# Calculated surface energy and band gap of films with (100) faces that contain chlorine

We ran PBEsol calculations in GPAW 26.7.0 on 19 films with (100) faces that contain chlorine and collected their surface energy and band gap in the table below.

```
crystal,crystal structure,film,surface energy (J/m²),band gap (eV)
YClO(100),P4/nmm,9.7 Å,0.85,4.33
BaHCl(100),P4/nmm,10.9 Å,0.49,3.30
BaClF(100),P4/nmm,8.7 Å,0.44,5.21
PbCl2(100),Pnma,15.1 Å,0.41,2.81
Ag5Br2Cl3(100),Immm,5.9 Å,0.41,0.52
Ga2AsCl(100),Pmn2_1,6.0 Å,0.35,0.68
Na2MgCl4(100),Pbam,17.2 Å,0.34,3.98
PbClF(100),P4/nmm,10.2 Å,0.34,3.39
AgBiSCl2(100),Cmcm,8.0 Å,0.27,1.58
K5Br2Cl3(100),Immm,4.5 Å,0.23,4.43
Na5Br2Cl3(100),C2/m,18.2 Å,0.22,4.44
K3Na2Cl5(100),Immm,4.2 Å,0.20,4.80
Mg3H2Cl4(100),I4/mmm,10.9 Å,0.19,4.11
K2MgCl4(100),I4/mmm,9.8 Å,0.18,4.53
Li3ICl2(100),I4/mmm,7.8 Å,0.17,3.28
Cs5Br4Cl(100),I4/m,11.3 Å,0.13,4.10
Rb4PCl(100),Pmn2_1,5.3 Å,0.12,0.00
ZnCl2(100),Pna2_1,6.4 Å,0.12,4.38
RbGeCl3(100),P2_1/m,5.5 Å,0.10,3.85
```

Plotting the band gap against the surface energy for this set gives no clear pattern. The highest surface energy belongs to YClO(100), with 0.85 J/m², and the lowest surface energy to RbGeCl3(100), with 0.10 J/m².